Below are calculated values of the outward shift of the neighbours and maximum shift of a host atom for 11 point defects in crystals that contain germanium. The method is PBEsol, and the program is CP2K.

```
crystal    crystal structure                                      defect  mean outward shift of neighbours (Å)  max. shift of a host atom (Å)
Ge3TeSeS                P3m1          Ge-on-S antisite, cell of 24 atoms                                 −0.03                           0.09
NbGe2                 P6_222                Ge vacancy, cell of 26 atoms                                 −0.04                           0.19
SiGe7                   P3m1                Si vacancy, cell of 31 atoms                                 −0.26                           0.60
GeO2                P4_12_12                Ge vacancy, cell of 23 atoms                                 −0.42                           0.74
Si3Ge2Sn                Imm2         Si-on-Sn antisite, cell of 30 atoms                                 −0.19                           0.19
Si5Ge7                    R3  Si vacancy (site 3 of 5), cell of 23 atoms                                 −0.37                           0.40
SiGe2Sn                   Cm  Sn vacancy (site 2 of 3), cell of 35 atoms                                 −0.69                           2.06
Si3GeO8                   P1   O vacancy (site 2 of 8), cell of 23 atoms                                 −0.19                           0.46
SiGeO4                C222_1         Si-on-Ge antisite, cell of 24 atoms                                 −0.13                           0.14
Si2GeC                  P3m1  Si vacancy (4-fold site), cell of 35 atoms                                  0.13                           0.44
Si3Ge5Sn2                R3m  Sn vacancy (site 1 of 2), cell of 29 atoms                                 −0.69                           2.16
```

Of all crystals in the table, the Sn vacancy in Si3Ge5Sn2 has the largest maximum shift of a host atom, at 2.16 Å. The smallest maximum shift of a host atom belongs to the Ge-on-S antisite in Ge3TeSeS, at 0.09 Å. The outward shift of the neighbours and the maximum shift of a host atom tend to move in opposite directions. Where the outward shift of the neighbours is larger, the maximum shift of a host atom is mostly smaller. The tendency fails for the Si vacancy in Si2GeC and the Si-on-Ge antisite in SiGeO4. Of the two, the Si vacancy in Si2GeC has the larger outward shift of the neighbours, with 0.13 Å against −0.13 Å. But the maximum shift of a host atom of the Si vacancy in Si2GeC is larger: 0.44 Å against 0.14 Å. The tendency also fails for the O vacancy in Si3GeO8 and the Si vacancy in Si5Ge7. Of the two, the O vacancy in Si3GeO8 has the larger outward shift of the neighbours, −0.19 Å against −0.37 Å. Even so, its maximum shift of a host atom of 0.46 Å is larger than the value of 0.40 Å for the Si vacancy in Si5Ge7. The mean maximum shift of a host atom is 1.47 Å for the 3 crystals that contain tin. It is 0.38 Å for the remaining crystals.